# Mean nearest-neighbour distance and density of states near the Fermi level of films with (110) faces

The mean nearest-neighbour distance and density of states near the Fermi level shown below were computed for 14 films with (110) faces using PBE in GPAW.

```
crystal	crystal structure	film	mean nearest-neighbour distance (Å)	DOS within 0.2 eV of the Fermi level (states/eV per atom)
NiPdSiGe(110)	Pmm2	4.7 Å	2.368	0.34
ZnCu(110)	–	8 Å, Cu at the surface	2.568	0.36
LiAl2Ni(110)	Heusler	6.2 Å	2.530	0.42
BaSi2(110)	I4_1/amd	6.6 Å	2.678	0.44
ZrTiSi2Ge2(110)	F222	6.6 Å	2.534	0.50
NaTl(110)	CsCl type	16.3 Å	3.349	0.54
LiGa2Ru(110)	Heusler	4.3 Å	2.563	0.58
AlGa2Co3(110)	–	12 Å, Al at the surface	2.460	0.61
K(110)	bcc	7.4 Å	4.494	0.82
Mo(110)	–	9 Å, Mo at the surface	2.659	0.98
BeCo(110)	CsCl type	9.2 Å	2.230	1.06
Nb(110)	bcc	18.7 Å	2.817	1.42
AlGaCo2(110)	P4/mmm	4.1 Å	2.477	1.61
TiTa(110)	–	9 Å, Ti at the surface	2.737	1.72
```

At one end of the range stands K(110), with a mean nearest-neighbour distance of 4.494 Å, and at the other BeCo(110), with 2.230 Å. The mean nearest-neighbour distance does not follow the density of states near the Fermi level in any recognizable way across these crystals.